Volume per atom, elastic constant C33 and shear modulus, calculated with rigid-ion Morse in LAMMPS, for 10 crystals that contain oxygen. Values are below.

| crystal | structure | volume per atom (Å³) | C33 (GPa) | shear modulus (GPa) |
|---|---|---|---|---|
| BaCaTiO4 | I4mm | 13.956 | 173.88 | 44.4 |
| Ca6Ti2ZnCoO12 | R32 | 12.139 | 279.70 | 57.4 |
| MgO | wurtzite | 12.059 | 108.96 | 28.0 |
| MgZn4O5 | I-4 | 11.747 | 163.99 | 36.3 |
| MgZn5O6 | P3m1 | 11.699 | 167.99 | 37.6 |
| Zn5NiO6 | P3m1 | 11.663 | 171.95 | 37.9 |
| BaCaGe2O6 | P4/mmm | 11.273 | 261.21 | 102.8 |
| Li8SnO6 | P6_3cm | 10.099 | 165.23 | 21.3 |
| CaTiAl2O6 | P4/mmm | 9.994 | 330.06 | 59.4 |
| MgZn3O4 | P4/mmm | 9.171 | 316.85 | 110.0 |

For shear modulus, MgZn3O4 is at the top with 110.0 GPa and Li8SnO6 at the bottom with 21.3 GPa. Crystals with a higher elastic constant C33 mostly have a higher shear modulus too. Not without exceptions. Compare Ca6Ti2ZnCoO12 and BaCaGe2O6. Ca6Ti2ZnCoO12 has the higher elastic constant C33, 279.70 GPa against 261.21 GPa. But its shear modulus is lower, 57.4 GPa against 102.8 GPa.